Tabulated band gap and effective electron mass of crystals that contain zinc

Calculations with mBJ in VASP provided the band gap and effective electron mass of 10 crystals that contain zinc, which are listed in the table below. The crystal structures used in these calculations had previously been relaxed with PBEsol. Unlike the other columns, the mean atomic mass is obtained from the formula rather than from the calculations.

\begin{tabular}{lrrrr}
\hline
crystal & structure & mean atomic mass (u) & band gap (eV) & electron mass (mₑ) \\
\hline
ZnSnTeSe & P3m1 & 98 & 0.99 & 0.505 \\
ZnSiAs2 & I-42d & 61 & 1.75 & 0.380 \\
ZnHgSiSe2S2 & P-4 & 74 & 1.95 & 0.279 \\
ZnGeN2 & R-3m & 42 & 2.24 & 0.370 \\
Zn2CdSe2S & I-4m2 & 72 & 2.56 & 0.208 \\
MgZnTe2 & P-4m2 & 86 & 2.69 & 0.217 \\
Zn4SiS6 & Cc & 44 & 3.11 & 0.354 \\
Mg2Zn3O5 & Imm2 & 32 & 3.21 & 0.397 \\
CaZn2SeS2 & P3m1 & 52 & 3.28 & 0.279 \\
Mg3ZnO4 & Cmmm & 25 & 5.27 & 0.395 \\
\hline
\end{tabular}

The table shows a tendency for the mean atomic mass to be lower in crystals whose band gap is larger. MgZnTe2 and ZnSiAs2 run against this tendency. MgZnTe2 has the larger band gap of the two (2.69 eV and 1.75 eV), while its mean atomic mass is higher (86 u and 61 u). The largest band gap in the table belongs to Mg3ZnO4 (5.27 eV), the smallest to ZnSnTeSe (0.99 eV). Of the crystals in the table, 3 contain magnesium. Their mean band gap is 3.72 eV, against 2.27 eV for the others.